**Crystals of four elements: minimum direct gap and elastic constant C12**

Using VASP and PBEsol, I worked out the minimum direct gap and elastic constant C12 of 11 crystals of four elements. The results are gathered in the table.

| crystal | minimum direct gap (eV) | C12 (GPa) |
|---|---|---|
| LiAg3H4F8 (R-3m) | 1.74 | 35 |
| Mg3Be2Se4S (I-4m2) | 2.62 | 27 |
| Al2GaAsP2 (I-4m2) | 1.61 | 32 |
| ScAlIn2N4 (P3m1) | 0.95 | 116 |
| KYSn2O6 (P4/mmm) | 2.23 | 80 |
| Mg2Ga3InO8 (R-3m) | 2.65 | 115 |
| GaB2PN2 (I-4m2) | 0.80 | 38 |
| CuTeCN (R3m) | 1.56 | 28 |
| Ba2YNbO6 (Fm-3m) | 2.99 | 73 |
| Sr2GaSbO6 (Fm-3m) | 1.02 | 106 |
| GeSnSeS (R3m) | 0.16 | 26 |

If I sort the table by elastic constant C12, ScAlIn2N4 comes out on top at 116 GPa and GeSnSeS at the bottom at 26 GPa. Here the elastic constant C12 and the minimum direct gap appear to go their own ways.